Minimum direct gap and formation energy across crystals that contain antimony

The table lists minimum direct gap and formation energy for 7 crystals that contain antimony, all computed with r2SCAN in GPAW 26.7.0.

```
crystal,minimum direct gap (eV),formation energy (eV/atom)
AlSbO4 (P3_121),3.555,-2.0732
CaAlSbS (R3m),2.050,-1.1661
MgSiSb2O8 (Amm2),1.875,-1.7263
KSb2 (C2/m),0.957,-0.4002
Bi3SbTe5Se (Cm),0.710,-0.2482
AlIn4SbAs4 (Cm),0.379,-0.3927
Al2B3Sb5 (Imm2),0.291,0.2006
```

At 3.555 eV, the minimum direct gap of AlSbO4 is the largest here. The minimum direct gap of Al2B3Sb5, 0.291 eV, is the smallest. Where the minimum direct gap is larger, the formation energy is mostly lower. CaAlSbS breaks the pattern relative to MgSiSb2O8, with a larger minimum direct gap (2.050 eV vs 1.875 eV) but a higher formation energy (-1.1661 eV/atom vs -1.7263 eV/atom).